## Table: minimum direct gaps of crystals that contain thallium

I've put the minimum direct gaps of 9 crystals that contain thallium into the table below. The figures come from HSE06 calculations run in VASP 6.6.1. For the geometries, I used structures that had been relaxed with PBEsol beforehand. The mean atomic mass follows from the formula alone and needs no calculation of this kind.

```
crystal     structure  mean atomic mass (u)  minimum direct gap (eV)
AlTlCO         P6_3mc                    65                    0.494
InTlI2         P4/mmm                   143                    1.891
TlAgI2         P4/mmm                   142                    2.183
Tl2ICl           Amm2                   143                    2.349
HfTlCu3Se4      P-43m                    99                    2.615
Rb2ScTlCl6      Fm-3m                    63                    4.404
KAl2TlCl8        Cmmm                    48                    5.197
CsTlSnF6         P3m1                    63                    6.397
KAl2TlF8         Cmmm                    37                    7.240
```

The minimum direct gap ranges from 0.494 eV for AlTlCO up to 7.240 eV for KAl2TlF8. Broadly, the higher the mean atomic mass, the smaller the minimum direct gap, though the rule is not strict. Tl2ICl has a higher mean atomic mass than AlTlCO (143 u against 65 u), but its minimum direct gap, 2.349 eV, is larger than that of AlTlCO, 0.494 eV. If you take the 3 crystals that contain iodine, their mean minimum direct gap comes to 2.141 eV, against 4.391 eV for the remainder.